The following table brings together 6 crystals that contain tantalum, with density, c-axis product of resistivity and mean free path and electron mean free path at 300 K for each, as calculated with PBEsol in the unnamed program.

\begin{tabular}{lrrrr}
\hline
crystal & structure & density (g/cm³) & c-axis product of resistivity and mean free path (×10⁻¹⁶ Ω m²) & electron mean free path at 300 K (nm) \\
\hline
Ta2Ru & I4/mmm & 15.8 & 10.910 & 3 \\
TaWN2 & P-6m2 & 15.8 & 8.389 & 3 \\
Ta2AgRu & I4/mmm & 14.8 & 8.376 & 4 \\
TaRe & P4/nmm & 19.1 & 13.550 & 7 \\
ZrTaAl2 & P4/mmm & 7.8 & 11.588 & 7 \\
TaVN2 & P-6m2 & 11.3 & 15.590 & 9 \\
\hline
\end{tabular}

The largest c-axis product of resistivity and mean free path in the table belongs to TaVN2, at 15.590 ×10⁻¹⁶ Ω m², while Ta2AgRu sits at the other end with 8.376 ×10⁻¹⁶ Ω m². There is a general trend linking the two properties. Crystals whose electron mean free path at 300 K is longer mostly have a c-axis product of resistivity and mean free path that is larger too. The trend does not always hold. Ta2AgRu has a longer electron mean free path at 300 K than Ta2Ru (4 nm against 3 nm), yet its c-axis product of resistivity and mean free path is smaller: 8.376 ×10⁻¹⁶ Ω m² compared with 10.910 ×10⁻¹⁶ Ω m².